For 9 crystals of space group R32 that contain oxygen, the elastic constant C12, transverse speed of sound, longitudinal speed of sound and elastic constant C44 were calculated with MACE-MPA-0 in MACE, and the table gathers the results.

| crystal | C12 (GPa) | transverse speed of sound (km/s) | longitudinal speed of sound (km/s) | C44 (GPa) |
|---|---|---|---|---|
| TiFeO3 | 146 | 2.519 | 6.7 | 25.6 |
| GaInO3 | 148 | 3.280 | 6.3 | 66.2 |
| Ta2CuAgO6 | 129 | 2.907 | 5.7 | 74.7 |
| ZnSnO3 | 142 | 2.767 | 5.9 | 46.3 |
| LiCuOs2O6 | 184 | 2.737 | 5.6 | 95.5 |
| VCrO3 | 170 | 4.028 | 8.0 | 86.0 |
| ScIn3O6 | 134 | 3.221 | 6.2 | 63.1 |
| Ta2CuHgO6 | 74 | 2.279 | 4.6 | 44.5 |
| ZnSiO3 | 192 | 3.898 | 7.8 | 78.9 |

Of all the crystals listed, ZnSiO3 has the highest elastic constant C12 (192 GPa) and Ta2CuHgO6 the lowest elastic constant C12 (74 GPa). Sorting the table by elastic constant C44 reveals a broad trend: crystals with a higher elastic constant C44 mostly have a higher elastic constant C12 too. The rule does not hold for every pair. Ta2CuAgO6 has a higher elastic constant C44 than TiFeO3 (74.7 GPa against 25.6 GPa), yet a lower elastic constant C12 (129 GPa against 146 GPa). Some of the crystals in this list exist only on paper, and calculations of this kind do not reveal which of them can be made.